Calculated shear modulus, longitudinal speed of sound and volume per atom for crystals of four elements

The table below lists the shear modulus, longitudinal speed of sound and volume per atom of 17 crystals of four elements, all calculated with PET-OMat-S in UPET 0.3.1.

```
crystal      structure  shear modulus (GPa)  longitudinal speed of sound (km/s)  volume per atom (Å³)
HfTiCuBi3         Pmm2                 34.3                               3.279                 22.93
Zn5CdW2N8           P1                 55.4                               5.301                 13.09
Co3Cu2AgSn2       Pmm2                 40.7                               4.262                 14.39
Sc2GaIn2N5        C2/m                103.1                               6.943                 11.84
Fe7CoNi5Pt        P4mm                 90.6                               5.097                 11.45
TiAlCoNi          Pmmm                 58.4                               6.065                 12.64
Ge3Sn2Te4Se         Cm                 16.4                               2.947                 29.56
MnCo2Ni4Ru        Pmm2                 83.4                               5.559                 11.50
Hf3Zn2Ga3Co        P-6                 34.3                               3.929                 16.63
MnFe3Co2Ni6         Pm                 72.8                               5.589                 11.22
Nb4BP2N          P-3m1                102.6                               7.033                 13.97
AlGa2In5Te8         C2                 12.2                               2.482                 32.04
La2Zn6Ge2Sn       Amm2                 35.4                               4.067                 20.63
TaAlMoC         P6_3mc                100.9                               5.781                 14.05
Ba2HfSe2S2      I4/mmm                 27.0                               4.015                 29.27
LaCrSO2         P4/mmm                 68.3                               6.274                 15.14
CoNiRhRu            Pm                104.9                               5.832                 12.61
```

- No crystal in the table exceeds CoNiRhRu in shear modulus (104.9 GPa), and none falls below AlGa2In5Te8 (12.2 GPa).
- In most cases, the crystal with the higher shear modulus also has the higher longitudinal speed of sound.
- Fe7CoNi5Pt and TiAlCoNi go against this. The shear modulus is higher for Fe7CoNi5Pt (90.6 GPa) than for TiAlCoNi (58.4 GPa), whereas the longitudinal speed of sound of Fe7CoNi5Pt, 5.097 km/s, is lower than that of TiAlCoNi, 6.065 km/s.
- A second exception is TaAlMoC compared with LaCrSO2: the shear modulus of TaAlMoC is higher (100.9 GPa against 68.3 GPa), yet its longitudinal speed of sound is lower (5.781 km/s against 6.274 km/s).